## Calculated minimum direct gap and ionisation energy of films that contain magnesium

The 9 films that contain magnesium below are listed with their minimum direct gap and ionisation energy, computed by PBE in CP2K. Structures: relaxed with PBEsol prior to these calculations.

| crystal | crystal structure | film | minimum direct gap (eV) | ionisation energy (eV) |
|---|---|---|---|---|
| BaMgGe(100) | P4/nmm | 4.6 Å | 0.39 | 2.0 |
| CaMgSi(001) | Pnma | 4.1 Å | 0.56 | 2.7 |
| MgZnO2(010) | C2/m | 7.5 Å | 0.85 | 4.8 |
| Mg4ZnO5(110) | C2/m | 8.5 Å | 1.64 | 4.9 |
| Mg5Zn5Se6O4(11-20) | – | 10 Å, O at the surface | 1.78 | 5.4 |
| MgSiO3(100) | C2/m | 10.3 Å | 3.09 | 6.7 |
| Mg2OsH6(111) | Fm-3m | 15.3 Å | 3.31 | 5.3 |
| Mg5Se2S3(010) | Cm | 4.1 Å | 3.40 | 6.7 |
| MgTiO3(0001) | R-3 | 4.6 Å | 3.49 | 4.9 |

Crystals with a larger minimum direct gap tend to have a higher ionisation energy. A deviation: MgTiO3(0001) has minimum direct gap 3.49 eV and ionisation energy 4.9 eV, while MgSiO3(100) has minimum direct gap 3.09 eV and ionisation energy 6.7 eV. Although the minimum direct gap of MgTiO3(0001) is larger, its ionisation energy is lower.